Ionisation energy and electron affinity for films with (100) faces

Listed below are 17 films with (100) faces with their ionisation energy and electron affinity, all calculated with LDA in GPAW 26.7.0. Before the calculations, each structure was relaxed with PBEsol.

\begin{tabular}{lrrrr}
\hline
crystal & crystal structure & film & ionisation energy (eV) & electron affinity (eV) \\
\hline
GeSnO4(100) & Cmmm & 12.9 Å & 8.192 & 7.58 \\
Al2InAs2P(100) & I-4m2 & 6.1 Å & 5.317 & 5.20 \\
Al2BSbAs2(100) & Imm2 & 5.8 Å & 5.165 & 5.12 \\
TiO2(100) & C2/m & 11.7 Å & 7.844 & 5.06 \\
In3Sb2As(100) & I-4m2 & 6.8 Å & 4.813 & 4.70 \\
MgZnCdO3(100) & Imm2 & 5.0 Å & 5.768 & 4.66 \\
CdPbS2(100) & Pmn2\_1 & 5.8 Å & 5.246 & 4.56 \\
AlGa2As2N(100) & I-4m2 & 3.7 Å & 4.946 & 4.52 \\
Pb3Te2S(100) & I4/mmm & 11.1 Å & 4.495 & 4.47 \\
AlGaO3(100) & C2/m & 17.7 Å & 7.548 & 4.42 \\
Al5As2P3(100) & Imm2 & 7.9 Å & 5.666 & 4.40 \\
Ga5Sb3As2(100) & – & 8 Å, As at the surface & 4.893 & 4.20 \\
GaIn2Sb3(100) & I-4m2 & 4.5 Å & 4.794 & 4.04 \\
AlGa2P3(100) & Imm2 & 3.9 Å & 5.920 & 4.03 \\
CuAgS(100) & Cmcm & 5.8 Å & 5.710 & 4.03 \\
Zn2TeSe(100) & Pmn2\_1 & 8.3 Å & 5.764 & 3.78 \\
Na2LiH3S3(100) & – & 11 Å, Li at the surface & 5.912 & 3.13 \\
\hline
\end{tabular}

At 7.58 eV, the electron affinity of GeSnO4(100) is the largest listed. Na2LiH3S3(100) sits at the other end with 3.13 eV. Here, electron affinity and ionisation energy show no consistent connection. Similar electron affinity need not mean similar ionisation energy: Pb3Te2S(100) (4.47 eV, 4.495 eV) and AlGaO3(100) (4.42 eV, 7.548 eV) show this.